## Numerical results for boron vacancies in crystals that contain boron: density of states near the Fermi level and outward shift of the neighbours

This table contains 19 boron vacancies in crystals that contain boron. For each, the density of states near the Fermi level and outward shift of the neighbours were calculated with r2SCAN in the unnamed plane-wave code.

```
crystal   crystal structure                                       defect  DOS within 0.4 eV of the Fermi level (states/eV per atom)  mean outward shift of neighbours (Å)
Co9Ge4B2              I-42m                  B vacancy, cell of 29 atoms                                                       0.65                                 −0.01
TiB                    Pnma                  B vacancy, cell of 31 atoms                                                       0.54                                  0.18
ThRu2B2                Fddd                  B vacancy, cell of 29 atoms                                                       0.38                                 −0.16
NaPt3B               P6/mmm                  B vacancy, cell of 29 atoms                                                       0.33                                 −0.04
NiB                    Cmcm                  B vacancy, cell of 23 atoms                                                       0.33                                 −0.02
WB                 I4_1/amd                  B vacancy, cell of 31 atoms                                                       0.31                                 −0.04
MoB2               P6_3/mmc    B vacancy (site 3 of 3), cell of 47 atoms                                                       0.28                                 −0.07
Hf4BN3                Pm-3m                  B vacancy, cell of 31 atoms                                                       0.27                                  0.04
TiB2                 P6/mmm                  B vacancy, cell of 23 atoms                                                       0.25                                  0.02
Ta3B4                  Immm    B vacancy (9-fold site), cell of 34 atoms                                                       0.23                                  0.00
ZrNb3B8              P6/mmm    B vacancy (site 1 of 2), cell of 23 atoms                                                       0.23                                  0.03
TaB               rock salt                  B vacancy, cell of 31 atoms                                                       0.23                                  0.06
Al2RuB6                R-3m                  B vacancy, cell of 35 atoms                                                       0.22                                  0.08
TiNbB4               P6/mmm                  B vacancy, cell of 53 atoms                                                       0.22                                  0.02
MoB4                   Immm                  B vacancy, cell of 39 atoms                                                       0.18                                  0.10
CaB3C3                  R3m                  B vacancy, cell of 27 atoms                                                       0.18                                  0.04
WB4                    Immm                  B vacancy, cell of 39 atoms                                                       0.17                                  0.08
GaBSb2                 P3m1    B vacancy (site 1 of 2), cell of 31 atoms                                                       0.13                                 −0.24
GaB6As                   C2  B vacancy (site 11 of 12), cell of 31 atoms                                                       0.11                                 −0.18
```

Of all entries, the B vacancy in Co9Ge4B2 has the highest density of states near the Fermi level (0.65 states/eV per atom) and the B vacancy in GaB6As the lowest density of states near the Fermi level (0.11 states/eV per atom). The table shows no clear relation between the outward shift of the neighbours and the density of states near the Fermi level.